The table below covers 6 crystals with the half-Heusler structure. For each one it gives the maximum atomic spin moment, band gap, density and lattice parameter a as I computed them with r2SCAN in VASP.

| crystal | max. spin moment of an atom (μB) | band gap (eV) | density (g/cm³) | a (Å) |
|---|---|---|---|---|
| MnPtSn | 4.08 | 0.000 | 10.233 | 6.209 |
| MnPtSi | 3.77 | 0.000 | 9.335 | 5.827 |
| HoPtSb | 3.65 | 0.000 | 11.159 | 6.594 |
| ErNiBi | 2.85 | 0.000 | 10.925 | 6.419 |
| VNiSb | 2.02 | 0.000 | 7.598 | 5.870 |
| VNiAs | 1.95 | 0.000 | 7.027 | 5.588 |

Crystals with a higher density mostly have a larger lattice parameter a as well, though not in every case. One case that doesn't fit is MnPtSi compared with VNiSb. The density of MnPtSi is 9.335 g/cm³ and that of VNiSb is 7.598 g/cm³, but the lattice parameter a of MnPtSi (5.827 Å) is smaller than the 5.870 Å of VNiSb.